Here are maximum gap near the Fermi level, change in volume per atom and distance to the site's neighbours for 18 point defects in crystals that contain oxygen. The calculations used r2SCAN and were carried out in VASP.

| crystal | crystal structure | defect | max. gap near the Fermi level (eV) | change in volume (%) | mean distance to neighbours (Å) |
|---|---|---|---|---|---|
| LuScTa2O8 | P2 | Zr-doped, cell of 24 atoms | 4.54 | 1.481 | 2.108 |
| Mg7ZnO8 | P2/m | F-doped, cell of 32 atoms | 4.06 | 3.280 | 2.216 |
| KNa2AsO4 | I-42m | Si-doped, cell of 32 atoms | 3.98 | -0.544 | 1.636 |
| GeO2 | P3_121 | 11.1% Ga | 3.58 | 0.520 | 1.837 |
| Ba2H3NO6 | P-62m | K-doped, cell of 24 atoms | 3.23 | -0.807 | 2.934 |
| ScAl3O6 | R3 | 8.33% N | 3.18 | 1.359 | 2.003 |
| InBO3 | R-3c | 12.5% Si | 2.99 | 2.742 | 1.603 |
| Si2N2O | Cmc2_1 | Sb-doped, cell of 30 atoms | 2.25 | 3.209 | 2.033 |
| Mg3CdO4 | P-4m2 | Al-doped, cell of 32 atoms | 2.05 | -0.423 | 1.799 |
| BaZrO3 | I4/mcm | 16.7% N | 1.96 | 2.020 | 2.194 |
| WSnO5 | Pm | V-doped, cell of 28 atoms | 1.55 | -1.077 | 2.012 |
| MgZn2O3 | P3m1 | F-doped, cell of 24 atoms | 1.44 | 2.745 | 2.156 |
| BaHf2PbO6 | Pmm2 | 16.7% N | 1.44 | 2.841 | 2.225 |
| KLaTi2O6 | P4/mmm | 8.33% N | 1.10 | 0.932 | 2.037 |
| InCuO2 | R-3m | Al-doped, cell of 28 atoms | 0.80 | -4.389 | 1.947 |
| WO3 | ReO3 type | 8.33% N | 0.40 | 1.220 | 1.941 |
| CdO | wurtzite | Y-doped, −1% biaxial strain in the (0001) plane, cell of 36 atoms | 0.29 | 0.511 | 2.148 |
| CdSnO3 | R32 | Ag-doped, cell of 30 atoms | 0.22 | -0.116 | 2.344 |

Sorting by change in volume per atom gives no clear order in distance to the site's neighbours.